### Films with (11-20) faces compared by band gap and net spin moment per atom

The band gap and net spin moment per atom of 6 films with (11-20) faces were calculated with HSE06, using VASP 6.6.1, and are collected in the table. The geometries used here come from relaxations with PBEsol.

| crystal | crystal structure | film | band gap (eV) | net moment per atom (μB) |
|---|---|---|---|---|
| Cr2SbTe(11-20) | P-6m2 | 4.0 Å | 0.0 | 1.75 |
| CrTe(11-20) | NiAs type | 6.1 Å | 0.0 | 2.00 |
| YTiC(11-20) | – | 7 Å, Ti at the surface | 0.0 | 0.32 |
| MnHgTeSe(11-20) | P3m1 | 6.6 Å | 1.5 | 1.25 |
| SrEuAsI(11-20) | R3m | 4.5 Å | 1.7 | 1.75 |
| MnCdTe2(11-20) | P3m1 | 4.5 Å | 2.5 | 1.25 |

The net spin moment per atom does not follow the band gap in any evident way in these data.